Crystals that contain yttrium compared by density and volume per atom

I run SevenNet-l3i5 calculations in SevenNet 0.13.0 for 14 crystals that contain yttrium, and the table shows the resulting density and volume per atom. The mean atomic mass is not a calculated result. It follows from the formula alone.

| crystal | structure | mean atomic mass (u) | density (g/cm³) | volume per atom (Å³) |
|---|---|---|---|---|
| LuYIr6B2C2 | P-6m2 | 122 | 15.276 | 13.25 |
| Y4MgScIr2 | R-3m | 101 | 7.388 | 22.74 |
| Y4MgScOs2 | R-3m | 101 | 7.355 | 22.73 |
| YMn6Sn6 | P6/mmm | 87 | 8.075 | 17.89 |
| Y2Si2Se7 | C2/m | 72 | 4.066 | 29.21 |
| Y3Al2 | P4_2/mnm | 64 | 4.092 | 26.03 |
| YAlCu | P-62m | 60 | 5.172 | 19.20 |
| Y2O3 | Pccn | 45 | 4.952 | 15.15 |
| YGa3Cu4O8 | C2/m | 43 | 5.703 | 12.38 |
| YGaO3 | R-3c | 41 | 6.025 | 11.39 |
| NaYGe2O6 | P4/mmm | 35 | 5.452 | 10.76 |
| YVO4 | I4_1/a | 34 | 4.600 | 12.26 |
| YSc3AlN5 | Cm | 32 | 4.545 | 11.72 |
| YScAl2O6 | P4/mmm | 28 | 4.724 | 9.98 |

As a rule, though not a strict one, a crystal with a higher mean atomic mass also has a larger volume per atom. Compare LuYIr6B2C2 with Y3Al2. The mean atomic mass is 122 u for LuYIr6B2C2 and 64 u for Y3Al2. The volume per atom is 13.25 Å³ and 26.03 Å³. So LuYIr6B2C2 has the higher mean atomic mass and yet the smaller volume per atom. I find the same kind of exception when I compare Y4MgScOs2 with Y2Si2Se7. With 101 u against 72 u, Y4MgScOs2 has the higher mean atomic mass, and still its volume per atom is smaller: 22.73 Å³, where Y2Si2Se7 gives 29.21 Å³. The volume per atom is largest for Y2Si2Se7, at 29.21 Å³, and smallest for YScAl2O6, at 9.98 Å³.